# Calculated density of states near the Fermi level, change in volume per atom and distance to the site's neighbours of point defects in crystals that contain tin

For 8 point defects in crystals that contain tin, the table gives the density of states near the Fermi level, change in volume per atom and distance to the site's neighbours as calculated with HSE06 in the unnamed code.

```
crystal     crystal structure                      defect  DOS within 0.4 eV of the Fermi level (states/eV per atom)  change in volume (%)  mean distance to neighbours (Å)
InNi3Sn2               P6/mmm  Mg-doped, cell of 36 atoms                                                        0.3                -0.266                            2.653
Sn                    diamond                    3.12% Fe                                                        0.1                -1.298                            2.665
NiCuPd4Sn2               Pmmm                    12.5% Pt                                                        0.3                 0.087                            2.776
In3Au4Sn3                P3m1                    8.33% Pt                                                        0.3                -1.138                            2.788
AuSn                NiAs type  Pd-doped, cell of 32 atoms                                                        0.3                -0.777                            2.788
Mo3Sn                   Pm-3n  Pb-doped, cell of 32 atoms                                                        0.5                 0.407                            2.859
V3Sn                    Pm-3n  Mo-doped, cell of 32 atoms                                                        0.8                 0.420                            2.865
Ti2Sn                P6_3/mmc                      25% Sb                                                        0.6                -0.212                            2.902
```

The density of states near the Fermi level ranges from 0.1 states/eV per atom for Sn with 3.12% Fe to 0.8 states/eV per atom for Mo-doped V3Sn. In most cases, a higher density of states near the Fermi level goes together with a larger distance to the site's neighbours. Compare Mg-doped InNi3Sn2 with Sn with 3.12% Fe: Mg-doped InNi3Sn2 has the higher density of states near the Fermi level, 0.3 states/eV per atom against 0.1 states/eV per atom, while its distance to the site's neighbours of 2.653 Å is smaller than the 2.665 Å of Sn with 3.12% Fe.